The table lists the mean nearest-neighbour distance and net spin moment per atom of 11 films with (100) faces, calculated with PBE in Quantum ESPRESSO.

\begin{tabular}{lrrrr}
\hline
crystal & crystal structure & film & mean nearest-neighbour distance (Å) & net moment per atom (μB) \\
\hline
NiPt2Mo(100) & – & 9 Å, Ni at the surface & 2.61 & 0.04 \\
MnMo(100) & Cmmm & 9.3 Å & 2.55 & 1.05 \\
Ni2Au(100) & C2/m & 6.5 Å & 2.54 & 0.41 \\
MnAlGe(100) & P4/nmm & 5.8 Å & 2.52 & 0.91 \\
NiPd(100) & Pmmn & 8.1 Å & 2.48 & 0.56 \\
MnCoSi(100) & Pnma & 5.7 Å & 2.30 & 1.36 \\
MnP(100) & Pnma & 10.4 Å & 2.28 & 0.94 \\
Ti3Nb3Se2O10(100) & – & 10 Å, Se at the surface & 2.04 & 0.10 \\
MoO2(100) & P4\_2/mnm & 11.7 Å & 1.98 & 0.65 \\
AlFeF5(100) & Immm & 7.2 Å & 1.82 & 0.57 \\
TiVO4(100) & I-4m2 & 3.8 Å & 1.82 & 0.15 \\
\hline
\end{tabular}

For these crystals, knowing the mean nearest-neighbour distance says little about the net spin moment per atom.